### Calculated elastic constant C44, bulk modulus and Poisson's ratio for crystals of space group P-43m

We calculated elastic constant C44, bulk modulus and Poisson's ratio for 18 crystals of space group P-43m with MACE-MPA-0, running MACE 0.3.16. The values follow. The mean atomic mass column follows directly from each formula.

\begin{tabular}{lrrrr}
\hline
crystal & C44 (GPa) & bulk modulus (GPa) & mean atomic mass (u) & Poisson's ratio \\
\hline
Na3TaS4 & 1.5 & 6.77 & 47 & 0.3281 \\
Na3LiI4 & 3.2 & 12.95 & 73 & 0.4072 \\
Na3LiBr4 & 4.5 & 14.85 & 49 & 0.4309 \\
Na3LiCl4 & 7.5 & 19.07 & 27 & 0.4011 \\
KSrIn3P4 & 4.7 & 38.52 & 66 & 0.4072 \\
NaHfCu3Se4 & 9.1 & 41.92 & 79 & 0.3646 \\
GaIn3Sb4 & 27.3 & 42.99 & 113 & 0.3068 \\
In4Sb3P & 25.8 & 44.17 & 107 & 0.3216 \\
Mg3Sb2P4 & 14.4 & 48.46 & 49 & 0.3710 \\
Ge5Sn3 & 28.0 & 52.90 & 90 & 0.3205 \\
Ga4SbAs3 & 41.6 & 53.74 & 78 & 0.2803 \\
Nb2Cd3Sb4 & 18.4 & 57.09 & 112 & 0.3741 \\
In4SbP3 & 31.5 & 58.68 & 84 & 0.3251 \\
Cu3Sb2P4 & 18.3 & 64.11 & 62 & 0.3826 \\
Si7Sn & 47.3 & 81.26 & 39 & 0.2905 \\
Al4As3P & 51.4 & 88.55 & 45 & 0.3109 \\
In4PN3 & 52.1 & 107.82 & 67 & 0.3449 \\
Al4PN3 & 102.0 & 152.64 & 23 & 0.2989 \\
\hline
\end{tabular}

Al4PN3 has the highest elastic constant C44 in the table, 102.0 GPa. The lowest belongs to Na3TaS4, with 1.5 GPa. Broadly, bulk modulus rises with elastic constant C44. The tendency fails for Ge5Sn3 and Cu3Sb2P4: elastic constant C44 28.0 GPa against 18.3 GPa, bulk modulus 52.90 GPa against 64.11 GPa. The crystal with the higher elastic constant C44, Ge5Sn3, has the lower bulk modulus. For Na3LiCl4 7.5 GPa, Na3LiBr4 4.5 GPa, Na3LiI4 3.2 GPa, which differ only in one element from the same group, the elastic constant C44 falls steadily.